**Formation energy, shear modulus and bulk modulus computed for crystals of space group C2/m**

Below are formation energy, shear modulus and bulk modulus of 11 crystals of space group C2/m. All values were calculated in UPET with PET-OMat-S+D3(BJ).

| crystal | formation energy (eV/atom) | shear modulus (GPa) | bulk modulus (GPa) |
|---|---|---|---|
| MgCdI4 | -1.1182 | 9.4 | 19.0 |
| GaAgBr4 | -0.8318 | 9.1 | 20.6 |
| Sc6Te7Se2 | -1.2869 | 21.5 | 32.4 |
| Bi2Sb4Te9 | -0.1591 | 16.3 | 33.6 |
| YSc4N5 | -2.0598 | 148.5 | 191.9 |
| MgZnCl4 | -1.7464 | 14.1 | 24.4 |
| Bi4TeS5 | -0.3789 | 18.8 | 35.0 |
| Bi4Se5S | -0.4116 | 18.5 | 36.0 |
| HfTiSn2S8 | -0.9827 | 27.8 | 46.0 |
| VSn4S10 | -0.5777 | 21.8 | 36.1 |
| NbAsP | -0.6012 | 79.5 | 129.6 |

Of all entries, Bi2Sb4Te9 has the highest formation energy and YSc4N5 the lowest formation energy, at -0.1591 eV/atom and -2.0598 eV/atom. These entries show no clear dependence of the formation energy on the shear modulus. Mean formation energy: -0.3165 eV/atom for the 3 crystals that contain bismuth, -1.1506 eV/atom for the rest.